### Table of densities of states near the Fermi level for crystals of space group Cm

CP2K 2026.2 was used to calculate the densities of states near the Fermi level of 12 crystals of space group Cm with PBE, and the results were entered in the table. The column of mean atomic masses was obtained from the formulas, not from the calculations.

```
crystal,mean atomic mass (u),DOS within 0.2 eV of the Fermi level (states/eV per atom)
Nb2VN3,46.46,0.160
Ge3C2,48.38,0.228
Ir4SiGe3,126.86,0.288
TaNb3Bi2As2,128.43,0.312
Cu3AgPt,98.72,0.336
Ta2NbTe6,135.60,0.386
Nb5VN3,61.94,0.452
Al3Co2Ag2,59.22,0.499
Ta3Te5Se,139.98,0.552
Al4Ru3,58.73,0.561
Co3RuSi2Ge2,59.91,0.620
Ti2NiMo3,73.71,1.149
```

In these data, the mean atomic mass did not follow the density of states near the Fermi level in any recognisable way.